The formation energy, mean nearest-neighbour distance and density of crystals of three elements

For 15 crystals of three elements, the formation energy, mean nearest-neighbour distance and density were calculated with LDA using SIESTA 5.4.2, and the results are collected in the following table. No calculation is needed for the mean atomic mass, which is given by the formula.

<table>
<tr><th>crystal</th><th>structure</th><th>formation energy (eV/atom)</th><th>mean atomic mass (u)</th><th>mean nearest-neighbour distance (Å)</th><th>density (g/cm³)</th></tr>
<tr><td>ZnGeO3</td><td>C2/m</td><td>−1.847</td><td>37.20</td><td>1.8753</td><td>6.11</td></tr>
<tr><td>TaCuO3</td><td>R-3c</td><td>−2.429</td><td>58.50</td><td>1.9602</td><td>9.14</td></tr>
<tr><td>NaTaO3</td><td>P4/mbm</td><td>−3.058</td><td>50.39</td><td>2.0622</td><td>7.27</td></tr>
<tr><td>Y2Ge2O5</td><td>P-3m1</td><td>−2.527</td><td>44.79</td><td>2.2668</td><td>5.28</td></tr>
<tr><td>Co2PdSi6</td><td>Immm</td><td>−0.510</td><td>43.64</td><td>2.3110</td><td>5.45</td></tr>
<tr><td>Co2PtSi6</td><td>Immm</td><td>−0.579</td><td>53.50</td><td>2.3145</td><td>6.64</td></tr>
<tr><td>Pt8Si3Ge</td><td>Pm</td><td>−0.584</td><td>143.13</td><td>2.3768</td><td>16.43</td></tr>
<tr><td>Al4As3P</td><td>R3m</td><td>−0.520</td><td>45.46</td><td>2.4149</td><td>3.42</td></tr>
<tr><td>Ga5InAs6</td><td>P3m1</td><td>−0.296</td><td>76.08</td><td>2.4543</td><td>5.41</td></tr>
<tr><td>In4As3P</td><td>P-43m</td><td>−0.221</td><td>89.38</td><td>2.5818</td><td>5.47</td></tr>
<tr><td>Cu3AgI4</td><td>P-43m</td><td>−0.338</td><td>100.76</td><td>2.5979</td><td>6.07</td></tr>
<tr><td>CuAuSn2</td><td>P-3m1</td><td>−0.079</td><td>124.48</td><td>2.6435</td><td>10.48</td></tr>
<tr><td>NaAlGe</td><td>half-Heusler</td><td>−0.105</td><td>40.87</td><td>2.7030</td><td>3.35</td></tr>
<tr><td>Sc2GeTe4</td><td>I-4m2</td><td>−0.836</td><td>96.13</td><td>2.8664</td><td>5.78</td></tr>
<tr><td>ZnBi2Te4</td><td>R-3m</td><td>−0.174</td><td>141.96</td><td>2.9733</td><td>7.83</td></tr>
</table>

On the whole, a higher formation energy goes with a larger mean nearest-neighbour distance in this table. An exception to the tendency is found in Ga5InAs6 and Sc2GeTe4, where the formation energy is higher for Ga5InAs6 (−0.296 eV/atom versus −0.836 eV/atom) while the mean nearest-neighbour distance of Ga5InAs6 is smaller (2.4543 Å versus 2.8664 Å). A mean formation energy of −2.465 eV/atom is found for the 4 crystals that contain oxygen, compared with −0.386 eV/atom for the others. LDA usually gives volumes slightly smaller than measured, and so densities slightly too high.